## Overview of the calculated mean nearest-neighbour distance, shear modulus and bulk modulus of crystals of space group Pm

Listed below are the mean nearest-neighbour distance, shear modulus and bulk modulus of 12 crystals of space group Pm, as calculated with PET-OMat-S+D3(BJ) using UPET. Unlike the other columns, the mean atomic mass is not obtained from the calculations but from the formula of each crystal.

| crystal | mean nearest-neighbour distance (Å) | shear modulus (GPa) | bulk modulus (GPa) | mean atomic mass (u) |
|---|---|---|---|---|
| Y3Al3Sb2N8 | 2.003 | 41.9 | 116.2 | 43.95 |
| Al4Ga3InAs2P6 | 2.376 | 43.1 | 79.0 | 47.98 |
| Zn4TeSe2S | 2.417 | 26.0 | 61.3 | 72.39 |
| W3MoTe2Se6 | 2.564 | 32.3 | 51.9 | 114.71 |
| Mg4TeSe2S | 2.526 | 14.7 | 47.2 | 51.85 |
| BiSbTe2Se | 2.961 | 16.7 | 33.9 | 132.98 |
| InBiSb6Te12 | 3.024 | 15.6 | 31.6 | 129.28 |
| Al8Se5S3 | 2.377 | 17.6 | 29.7 | 44.18 |
| BiSb3Te4Se2 | 2.946 | 17.8 | 24.5 | 124.26 |
| Bi3SbS4Br4 | 2.740 | 11.9 | 24.1 | 99.71 |
| Mg2PbIBr5 | 2.823 | 9.4 | 17.6 | 86.91 |
| Mg4Pb2I11Br | 2.989 | 8.5 | 15.7 | 110.41 |

The bulk modulus ranges from 15.7 GPa for Mg4Pb2I11Br to 116.2 GPa for Y3Al3Sb2N8. The shear moduli and bulk moduli in the table are broadly correlated: crystals with a higher shear modulus mostly show a higher bulk modulus. This trend is not followed by BiSb3Te4Se2 and Mg4TeSe2S. For BiSb3Te4Se2, the shear modulus is 17.8 GPa and the bulk modulus is 24.5 GPa, while for Mg4TeSe2S they are 14.7 GPa and 47.2 GPa. Thus the shear modulus of BiSb3Te4Se2 is higher, but its bulk modulus is lower. The 3 crystals that contain aluminium have a mean bulk modulus of 75.0 GPa, whereas the mean for the remaining crystals is 34.2 GPa.